# Overview of the Poisson's ratio, band gap, transverse speed of sound and bulk modulus of crystals of space group P31m that contain sulfur

This table gives the Poisson's ratio, band gap, transverse speed of sound and bulk modulus of 11 crystals of space group P31m that contain sulfur. All values were calculated with PBEsol using VASP. Calculations of this kind cannot tell whether every crystal listed here can be synthesised, and some are known only as computed structures.

```
crystal,Poisson's ratio,band gap (eV),transverse speed of sound (km/s),bulk modulus (GPa)
Zn3Be3Te2Se3S,0.28,1.9,2.629,65.35
Cd6TeS5,0.37,0.9,1.798,57.27
Zn6TeS5,0.31,1.7,2.615,72.05
Mg6SeS5,0.36,3.1,2.731,56.38
Mg2Zn3CdS6,0.34,2.1,2.549,66.94
Cd6Te5S,0.36,0.6,1.565,44.05
Zn3Be3TeSe3S2,0.28,2.5,2.848,71.75
Zn6Se5S,0.31,1.4,2.353,66.76
Al2GaAg3S6,0.33,1.3,2.590,84.33
Hg6TeS5,0.38,0.0,1.389,55.57
Zn3SiGe2C3S3,0.24,1.4,4.041,124.05
```

Looking at the band gaps and transverse speeds of sound together, a larger band gap is mostly accompanied by a higher transverse speed of sound. For Mg2Zn3CdS6 and Zn3SiGe2C3S3, the trend is reversed: Mg2Zn3CdS6 has the larger band gap of the two (2.1 eV and 1.4 eV), but the transverse speed of sound of Mg2Zn3CdS6 (2.549 km/s) is lower than that of Zn3SiGe2C3S3 (4.041 km/s). I find a mean band gap of 2.2 eV for the 4 crystals that contain selenium, and 1.1 eV for the rest. For the series Zn6TeS5 1.7 eV, Cd6TeS5 0.9 eV, Hg6TeS5 0.0 eV, in which a single element moves down its group, I find a band gap that decreases at each step. Of the crystals in the table, Mg6SeS5 has the largest band gap (3.1 eV) and Hg6TeS5 the smallest (0.0 eV).